On the density of states near the Fermi level and Fermi velocity of crystals that contain titanium

For 14 crystals that contain titanium, the density of states near the Fermi level and Fermi velocity were calculated with LDA (VWN) using FLEUR MaX-R8.1, and the results are gathered in the following table. The geometries were not relaxed anew here, but taken from an earlier relaxation with r2SCAN. Whereas the other quantities were calculated, the mean atomic mass is obtained directly from the formula of each crystal.

```
crystal  structure  DOS within 0.2 eV of the Fermi level (states/eV per atom)  mean Fermi velocity (×10⁵ m/s)  mean atomic mass (u)
Ti2SeS        Imm2                                                        0.2                            2.37                 51.69
TiNbCN      P4/mmm                                                        0.4                            7.08                 41.70
TiH2        I4/mmm                                                        0.4                            2.29                 16.63
ZrTiSi         R3m                                                        0.5                            2.35                 55.73
ZrTiSi2       Pmmm                                                        0.5                            4.49                 48.82
TiTaSi2       Cmmm                                                        0.5                            4.38                 71.25
TiSi          Cmmm                                                        0.6                            4.33                 37.98
TiAlRu2     P4/mmm                                                        0.6                            3.83                 69.25
Hf2TiN        Cmmm                                                        0.6                            3.00                104.71
TiVN2         Pmm2                                                        0.8                            2.13                 31.71
TiCo2Ge    Heusler                                                        0.8                            1.92                 59.59
TiTaCu2      P-6m2                                                        1.0                            2.66                 88.98
TiPd          Pmma                                                        1.2                            2.90                 77.14
Ti2Mo       I4/mmm                                                        1.7                            2.54                 63.89
```

The density of states near the Fermi level offers little guidance as to the Fermi velocity here, since the two show no clear connection across the table. Of all the crystals listed, TiNbCN shows the highest Fermi velocity (7.08 ×10⁵ m/s), while the lowest Fermi velocity belongs to TiCo2Ge (1.92 ×10⁵ m/s).